**Computed density, volume per atom and minimum direct gap across crystals of three elements**

The table lists the density, volume per atom and minimum direct gap of 12 crystals of three elements, calculated with PBE+D3(BJ) in VASP 6.6.1.

```
crystal            density (g/cm³)  volume per atom (Å³)  minimum direct gap (eV)
Bi3Te2Se (P3m1)                8.3                 32.03                     0.26
Bi3AsSe6 (Cm)                  7.3                 26.85                     0.27
MoAsBr (R3m)                   7.0                 19.74                     0.80
LaInTe3 (P3m1)                 5.7                 37.05                     0.70
SnSO (P-4m2)                   4.9                 18.76                     0.71
Mg3ZnO4 (P4/mmm)               4.4                  9.45                     3.55
CdB2I8 (P-3m1)                 4.3                 40.43                     0.63
SbSCl (Pnma)                   4.2                 24.66                     1.73
La2Si3O9 (P6_3/m)              4.1                 14.52                     4.60
MgHgS10 (C2/m)                 3.4                 21.97                     0.24
VOF3 (P-42_1m)                 3.0                 13.64                     3.26
Al2SeS2 (P-3m1)                3.0                 21.95                     0.47
```

The largest minimum direct gap in the table belongs to La2Si3O9 (4.60 eV), the smallest to MgHgS10 (0.24 eV). As a tendency, minimum direct gap and volume per atom move in opposite directions across these crystals. Against this tendency, LaInTe3 combines a larger minimum direct gap than MgHgS10 (0.70 eV against 0.24 eV) with a volume per atom that is larger (37.05 Å³ against 21.97 Å³). The 4 crystals that contain oxygen have a mean minimum direct gap of 3.03 eV, the others a mean of 0.64 eV.